This section looks at 12 crystals of three elements. For each of them, the maximum atomic spin moment and Fermi velocity were calculated with revPBE, using Quantum ESPRESSO. The crystal structures used here had been relaxed beforehand with a different method, PBEsol.

```
crystal     structure  max. spin moment of an atom (μB)  mean Fermi velocity (×10⁵ m/s)
CdFeO2         P4/mmm                               2.7                            3.52
CaFeO2         P4/mmm                               2.5                            3.73
NbCrN2           R-3m                               1.9                            4.69
CoNi2Pt          Pmmm                               1.9                            2.68
TaCrN2           R-3m                               1.8                            5.12
CoCu2Pt          Pmmm                               1.8                            2.63
Mn2NF            R-3m                               1.8                            2.10
NiReBi   half-Heusler                               1.8                            2.98
CoNiCu           Imm2                               1.7                            2.42
Fe2NF            R-3m                               1.4                            2.30
Ni2PdPt          Cmmm                               0.8                            2.67
HfCoSi   half-Heusler                               0.4                            1.78
```

As a rough trend, the maximum atomic spin moment is larger for crystals whose Fermi velocity is higher. Ni2PdPt departs from this tendency: its Fermi velocity is higher than that of Mn2NF (2.67 ×10⁵ m/s against 2.10 ×10⁵ m/s), yet its maximum atomic spin moment is smaller (0.8 μB against 1.8 μB). Another case that does not fit is the comparison of TaCrN2 with CdFeO2. Here TaCrN2 reaches a higher Fermi velocity of 5.12 ×10⁵ m/s, compared with 3.52 ×10⁵ m/s for CdFeO2, and yet its maximum atomic spin moment of 1.8 μB is smaller than the 2.7 μB of CdFeO2.